## A table of crystals of space group Pm with Debye temperature, density and maximum zone-centre phonon frequency without LO shift

So we have 9 crystals of space group Pm. For each, the table shows the Debye temperature, density and maximum zone-centre phonon frequency without LO shift, calculated with PET-OMat-S. The code was UPET.

| crystal | elastic Debye temperature (K) | density (g/cm³) | max. phonon at Γ, no LO shift (cm⁻¹) |
|---|---|---|---|
| Cd4Te2SeS | 169 | 5.3 | 242.4 |
| CdHg5S6 | 178 | 6.7 | 268.4 |
| VPd3Pt2Si3 | 288 | 10.6 | 376.2 |
| TaNi6Ir2Si3 | 325 | 11.2 | 403.0 |
| PdPtSi2 | 344 | 9.8 | 395.0 |
| Ni2Ru2SiGe3 | 377 | 8.4 | 369.4 |
| MnAl5Co2CuPt | 396 | 7.3 | 379.1 |
| HfNb2WSi4 | 427 | 8.8 | 425.0 |
| Ni3RuSi4 | 532 | 6.4 | 443.2 |

For the Debye temperature, the two ends are Ni3RuSi4 at 532 K and Cd4Te2SeS at 169 K. Put the maximum zone-centre phonon frequency without LO shift next to the Debye temperature. Mostly, when one goes up, so does the other. The trend isn't perfect. Compare TaNi6Ir2Si3 with Ni2Ru2SiGe3. Maximum zone-centre phonon frequency without LO shift: 403.0 cm⁻¹ and 369.4 cm⁻¹. Debye temperature: 325 K and 377 K. So TaNi6Ir2Si3 has the higher maximum zone-centre phonon frequency without LO shift, but its Debye temperature is lower. Mean Debye temperature: 382 K for the 6 crystals that contain silicon, 248 K for the others.

These results say nothing about whether the crystals can be made. Some of them have only been proposed on paper.